### Table of change in volume per atom, distance to the site's neighbours and substitution energy for a set of tin-doped crystals that contain oxygen

We ran MACE-MPA-0+D3(BJ) calculations in MACE for 8 tin-doped crystals that contain oxygen. The table gives the resulting change in volume per atom, distance to the site's neighbours and substitution energy for each of them.

```
crystal    crystal structure                      defect  change in volume (%)  mean distance to neighbours (Å)  substitution energy (eV)
PbTiO3                  P4mm  Sn-doped, cell of 40 atoms                   1.1                             2.64                       0.0
AlGaBi2O6                 R3  Sn-doped, cell of 40 atoms                  -0.6                             2.20                       0.4
Sc2GaInO6                 R3  Sn-doped, cell of 40 atoms                   1.5                             2.09                       0.5
AlGaCu2O4              P-3m1  Sn-doped, cell of 32 atoms                   3.0                             2.07                       1.8
TaAlO4                I4_1md  Sn-doped, cell of 36 atoms                   2.5                             2.06                       4.0
AlGaIn2O6              P-6m2  Sn-doped, cell of 40 atoms                   2.7                             2.04                       4.1
SbPO4                 P2_1/m  Sn-doped, cell of 24 atoms                   3.6                             1.95                       4.4
ZnAl2O4               spinel  Sn-doped, cell of 28 atoms                   3.0                             2.08                       4.8
```

There is a general tendency for a larger change in volume per atom to come with a higher substitution energy, with some exceptions. An exception to this trend shows up with Sn-doped AlGaIn2O6 and Sn-doped AlGaCu2O4. Although Sn-doped AlGaIn2O6 has the higher substitution energy of the two (4.1 eV against 1.8 eV), its change in volume per atom is smaller, at 2.7 % against 3.0 %. At the top of the range, the substitution energy of Sn-doped ZnAl2O4 is highest, at 4.8 eV. At the bottom sits Sn-doped PbTiO3, with 0.0 eV.

We consider neutral defects only, with energies given for atoms exchanged with the pure elements.